### Crystals that contain hafnium and their formation energy, density and volume per atom

We ran HSE06 calculations in the unnamed plane-wave code on 9 crystals that contain hafnium, and what you see in the table are the resulting formation energy, density and volume per atom. The mean atomic mass column is just worked out from the formula of each crystal.

<table>
<tr><th>crystal</th><th>mean atomic mass (u)</th><th>formation energy (eV/atom)</th><th>density (g/cm³)</th><th>volume per atom (Å³)</th></tr>
<tr><td>Mg2HfTiO6 (R3)</td><td>37.1</td><td>-3.1696</td><td>5.70</td><td>10.814</td></tr>
<tr><td>Zr5HfAl2N2 (Amm2)</td><td>71.7</td><td>-1.0781</td><td>6.91</td><td>17.226</td></tr>
<tr><td>Hf5Te4 (I4/m)</td><td>155.9</td><td>-0.7454</td><td>10.76</td><td>24.046</td></tr>
<tr><td>Hf2Nb4C3 (C2/m)</td><td>85.0</td><td>-0.6857</td><td>9.67</td><td>14.595</td></tr>
<tr><td>ZrHfTa2Si2 (Fmm2)</td><td>114.6</td><td>-0.7511</td><td>11.05</td><td>17.224</td></tr>
<tr><td>Hf3B2 (P4/mbm)</td><td>111.4</td><td>-0.4424</td><td>12.62</td><td>14.659</td></tr>
<tr><td>HfTa2NbN4 (Pmm2)</td><td>86.2</td><td>-1.2809</td><td>13.06</td><td>10.952</td></tr>
<tr><td>Ba2HfSe4 (I4/mmm)</td><td>109.9</td><td>-1.9587</td><td>5.85</td><td>31.202</td></tr>
<tr><td>HfTi2VN4 (Pmm2)</td><td>47.6</td><td>-1.5232</td><td>8.17</td><td>9.685</td></tr>
</table>

Among these crystals, Ba2HfSe4 has the largest volume per atom, 31.202 Å³, while HfTi2VN4 has the smallest, 9.685 Å³. If you sort by volume per atom, you'll see that the mean atomic mass mostly goes up along with it, so a larger volume per atom tends to come with a higher mean atomic mass. Not every crystal fits, though. Zr5HfAl2N2 has a volume per atom of 17.226 Å³ against 14.659 Å³ for Hf3B2, but its mean atomic mass, at 71.7 u, is lower than the 111.4 u of Hf3B2. The 3 crystals that contain nitrogen have a mean volume per atom of 12.621 Å³, and the rest have one of 18.757 Å³. So two crystals can match in volume per atom and still differ in mean atomic mass: Mg2HfTiO6 and HfTa2NbN4 have 10.814 Å³ and 10.952 Å³, but 37.1 u and 86.2 u.

Some of these crystals exist only on paper, and calculations like these cannot tell us which of them can be made.